Table of band gap, volume per atom and density for crystals that contain sodium

The band gap, volume per atom and density given here for 8 crystals that contain sodium were calculated, with AM05 as the method and SIESTA 5.4.2 as the code. Keep in mind that the mean atomic mass comes from the formula alone, not from the calculations.

| crystal | structure | mean atomic mass (u) | band gap (eV) | volume per atom (Å³) | density (g/cm³) |
|---|---|---|---|---|---|
| NaBi3 | P6_3/mmc | 162.48 | 0.0 | 30.191 | 8.937 |
| NaSc2HgTe4 | P4/mmm | 102.99 | 0.0 | 26.954 | 6.345 |
| NaLiBi2O6 | R32 | 54.39 | 0.3 | 13.388 | 6.746 |
| Na2NiO2 | Cmc2_1 | 27.33 | 0.6 | 11.886 | 3.819 |
| NaLi2CuO2 | I4mm | 22.07 | 2.3 | 11.922 | 3.074 |
| NaNbO3 | R3c | 32.78 | 2.5 | 12.072 | 4.509 |
| NaLiTa2O6 | R3 | 48.78 | 3.3 | 11.402 | 7.105 |
| RbNaF2 | P4/mmm | 36.61 | 4.9 | 18.732 | 3.246 |

In most cases, the crystal with the larger volume per atom also has the higher mean atomic mass. An example that does not fit is NaLi2CuO2, whose volume per atom (11.922 Å³) is larger than that of NaLiTa2O6 (11.402 Å³), although its mean atomic mass (22.07 u) is lower than that of NaLiTa2O6 (48.78 u). Of all entries, NaBi3 has the largest volume per atom (30.191 Å³), while NaLiTa2O6 has the smallest (11.402 Å³).